**Computed surface energy and mean nearest-neighbour distance for films with (010) faces that contain oxygen**

For 9 films with (010) faces that contain oxygen, surface energy and mean nearest-neighbour distance were calculated with SevenNet-0, using SevenNet 0.13.0. The results are tabulated below.

| crystal | crystal structure | film | surface energy (J/m²) | mean nearest-neighbour distance (Å) |
|---|---|---|---|---|
| TaAlO4(010) | Pbcn | 11.3 Å | 1.1 | 1.8511 |
| TiGeO4(010) | Cmmm | 9.6 Å | 0.8 | 1.9026 |
| SiGeN2O(010) | Cc | 8.5 Å | 1.8 | 1.6897 |
| Ba2TaBiO6(010) | C2/m | 12.2 Å | 0.6 | 2.1545 |
| LaTaO4(010) | Cmc2_1 | 7.5 Å | 0.7 | 2.0317 |
| TaGaO4(010) | Pmc2_1 | 15.0 Å | 0.3 | 1.9540 |
| ScTaO4(010) | C2/c | 16.2 Å | 0.9 | 1.9490 |
| Zn2SiO4(010) | Pbam | 14.1 Å | 0.8 | 1.8593 |
| Ge2N2O(010) | Cmc2_1 | 8.8 Å | 1.5 | 1.7830 |

Surface energy is highest for SiGeN2O(010), at 1.8 J/m², and lowest for TaGaO4(010), at 0.3 J/m². A larger mean nearest-neighbour distance generally goes with a lower surface energy, though not in every case. Compare ScTaO4(010) and Zn2SiO4(010): mean nearest-neighbour distance is 1.9490 Å and 1.8593 Å, surface energy is 0.9 J/m² and 0.8 J/m². So ScTaO4(010) has the larger mean nearest-neighbour distance but the higher surface energy. Mean surface energy: 1.4 J/m² for the 3 crystals that contain germanium, 0.7 J/m² for the rest.